### A table of crystals of space group Imm2 with their volume per atom, density and band gap

For 11 crystals of space group Imm2, the volume per atom, density and band gap were calculated with r2SCAN+D3(BJ), using GPAW 26.7.0, and are collected in the table that follows. The mean atomic mass is given for reference. It is determined by the formula rather than by the calculations.

| crystal | volume per atom (Å³) | mean atomic mass (u) | density (g/cm³) | band gap (eV) |
|---|---|---|---|---|
| In3As2P | 27.03 | 88 | 5.38 | 0.5 |
| In3AsP2 | 26.20 | 80 | 5.08 | 0.8 |
| AgSe2N | 19.98 | 70 | 5.81 | 0.0 |
| Ga3As2P | 21.78 | 65 | 4.95 | 1.5 |
| As4TeSeS4 | 28.12 | 63 | 3.75 | 1.7 |
| Ga3AsP2 | 21.02 | 58 | 4.56 | 1.8 |
| Ga2BAs2P | 18.45 | 55 | 4.97 | 0.6 |
| Al3As2P | 21.84 | 44 | 3.32 | 1.8 |
| GeC | 14.95 | 42 | 4.70 | 0.0 |
| Al3AsP2 | 21.07 | 36 | 2.86 | 1.8 |
| AlB3P4 | 18.24 | 23 | 2.09 | 1.0 |

Averaged over the 8 crystals that contain arsenic, the band gap is 1.3 eV. For the remaining crystals the mean is 0.3 eV. The band gap and the density tend to move in opposite directions: where the band gap is larger, the density is mostly lower. Consider, as a counterexample, Ga3AsP2 and AlB3P4. The band gap is 1.8 eV for Ga3AsP2 and 1.0 eV for AlB3P4, whereas the density is 4.56 g/cm³ and 2.09 g/cm³, so the density of Ga3AsP2 is higher despite its larger band gap.